The mean nearest-neighbour distance, density and band gap of crystals of space group Cmmm

The 13 crystals of space group Cmmm in the table below were calculated with PBE in ABINIT 10.8.3, and for each we give the mean nearest-neighbour distance, density and band gap.

\begin{tabular}{lrrr}
\hline
crystal & mean nearest-neighbour distance (Å) & density (g/cm³) & band gap (eV) \\
\hline
TiSi & 2.6396 & 4.31 & 0.0 \\
HfSnS4 & 2.5263 & 5.01 & 0.0 \\
ReW & 2.7170 & 19.71 & 0.0 \\
TaW5 & 2.7505 & 18.55 & 0.0 \\
AgMo3 & 2.7149 & 10.11 & 0.0 \\
AlIn3N4 & 2.2098 & 7.41 & 0.3 \\
VGaO4 & 1.8921 & 5.01 & 0.5 \\
Mg3HgO4 & 2.1630 & 6.32 & 0.7 \\
TiGeO4 & 1.9244 & 5.02 & 1.3 \\
NbAlO4 & 1.9587 & 4.81 & 1.5 \\
NbGaO4 & 1.9922 & 5.57 & 1.6 \\
HfSnO4 & 2.0947 & 7.86 & 2.1 \\
YTaO4 & 2.0345 & 6.84 & 2.8 \\
\hline
\end{tabular}

- Looking at the mean nearest-neighbour distance, the largest value belongs to TaW5 (2.7505 Å) and the smallest to VGaO4 (1.8921 Å).
- The mean nearest-neighbour distance and the band gap largely run against each other here: a larger mean nearest-neighbour distance usually comes with a smaller band gap.
- HfSnO4 and VGaO4 run against this pattern. HfSnO4 has the larger mean nearest-neighbour distance (2.0947 Å vs. 1.8921 Å), and still its band gap, 2.1 eV, is larger than the 0.5 eV found for VGaO4.

Volumes calculated with PBE tend to be slightly larger than measured ones, which makes the densities slightly too low.